We calculated the density and volume per atom of 11 crystals that contain lanthanum. The method was r2SCAN. The program was the unnamed code. The results are collected in the table below.

\begin{tabular}{lrrr}
\hline
crystal & structure & density (g/cm³) & volume per atom (Å³) \\
\hline
RbLaS2 & R-3m & 3.9 & 30.9 \\
La7Rh3 & P6\_3mc & 7.2 & 29.4 \\
La2TlCdAg4 & P4/mmm & 9.0 & 23.6 \\
LaAl3Pd & I4mm & 5.3 & 20.4 \\
La2TiNiS6 & Fm-3m & 4.8 & 19.9 \\
LaPd2Ge3 & P6/mmm & 8.3 & 19.0 \\
LaZnNi2Si & I4mm & 6.9 & 16.9 \\
LaTiO3 & P3m1 & 5.9 & 13.3 \\
La3Si2N3O4 & I-4m2 & 6.7 & 11.9 \\
BaLaNi2O6 & P4/mmm & 7.1 & 11.4 \\
LaH3 & Fm-3m & 5.4 & 10.8 \\
\hline
\end{tabular}

The density and the volume per atom do not follow each other in any clear way. Knowing one does not tell you the other in this table. Density equals mean atomic mass divided by volume per atom. The factor 1.6605 turns u per Å³ into g/cm³. Let us start with the density. La2TlCdAg4 has the highest density in the table, at 9.0 g/cm³. RbLaS2 has the lowest, at 3.9 g/cm³.